## Net spin moments per atom of crystals that contain nickel

We calculated the net spin moments per atom of 11 crystals that contain nickel at the LDA (VWN) level with FLEUR. The values are listed in the table below. Structural relaxation had been carried out with r2SCAN before the present calculations. We note that the mean atomic mass follows from the composition and was not computed.

| crystal | structure | mean atomic mass (u) | net moment per atom (μB) |
|---|---|---|---|
| Co6NiPd | Pmm2 | 64.84 | 1.4 |
| Co6NiRu | Pmm2 | 64.17 | 1.2 |
| CoNi3 | Cu3Au type | 58.75 | 0.9 |
| NiPt | P4/mmm | 126.89 | 0.4 |
| LaNi2Pd3 | Cmmm | 95.93 | 0.1 |
| Co6NiPt | Pmm2 | 75.92 | 1.3 |
| LaNi5 | P6/mmm | 72.06 | 0.1 |
| Co6NiRh | Pmm2 | 64.40 | 1.4 |
| CaNiO2 | P4/mmm | 32.69 | 0.1 |
| FeNiPt2 | P4/mmm | 126.17 | 1.1 |
| Ni7Sb | Fm-3m | 66.58 | 0.2 |

A similar mean atomic mass does not imply a similar net spin moment per atom: NiPt and FeNiPt2 have a mean atomic mass of 126.89 u and 126.17 u respectively, whereas their net spin moments per atom are 0.4 μB and 1.1 μB. We find no consistent trend linking the net spin moment per atom to the mean atomic mass among the entries listed. A mean net spin moment per atom of 1.2 μB is found for the 5 crystals that contain cobalt, and a mean of 0.3 μB for all others.